Calculated distance to the site's neighbours and change in volume per atom of germanium-doped crystals that contain nitrogen

For 12 germanium-doped crystals that contain nitrogen, the table gives the distance to the site's neighbours and change in volume per atom as calculated with MACE-MPA-0+D3(BJ) in MACE 0.3.16.

```
crystal     crystal structure                                                                defect  mean distance to neighbours (Å)  change in volume (%)
Mg2SiSnN4                  C2                                            Ge-doped, cell of 32 atoms                           1.8820                  1.46
AlGaInN3                   Cm                                            Ge-doped, cell of 36 atoms                           1.8837                 -1.69
GaN               zinc blende                                            Ge-doped, cell of 54 atoms                           1.8905                 -0.12
Al3GaIn2N6               P31m                                            Ge-doped, cell of 36 atoms                           1.8942                 -1.84
ScAlGa2N4               P-42m                                            Ge-doped, cell of 32 atoms                           1.8947                 -0.25
GaInN2                    R3m                                            Ge-doped, cell of 28 atoms                           1.9239                 -0.21
AlBPN                    P3m1                                            Ge-doped, cell of 36 atoms                           1.9332                  0.07
Sc2AlN3                  Immm   Ge-doped, −1.5% biaxial strain in the (001) plane, cell of 30 atoms                           2.0948                  0.20
Hf3Si3N8                   R3                                            Ge-doped, cell of 28 atoms                           2.1409                  4.02
Al3NO3                   R-3m                                            Ge-doped, cell of 28 atoms                           2.2879                  9.26
ScInN2                   R-3m  Ge-doped, +1.2% biaxial strain in the (0001) plane, cell of 28 atoms                           2.4818                  3.53
Y3AlN4                   R-3m                                            Ge-doped, cell of 32 atoms                           2.6155                  4.94
```

In most cases, a crystal whose change in volume per atom is larger also has a larger distance to the site's neighbours. Compare Ge-doped Mg2SiSnN4 with Ge-doped ScAlGa2N4: the change in volume per atom is 1.46 % and -0.25 %, so Ge-doped Mg2SiSnN4 has the larger change in volume per atom. The distance to the site's neighbours of Ge-doped Mg2SiSnN4 (1.8820 Å) is nevertheless smaller than that of Ge-doped ScAlGa2N4 (1.8947 Å). In the table, Ge-doped Y3AlN4 has the largest distance to the site's neighbours, at 2.6155 Å, and Ge-doped Mg2SiSnN4 has the smallest distance to the site's neighbours, at 1.8820 Å.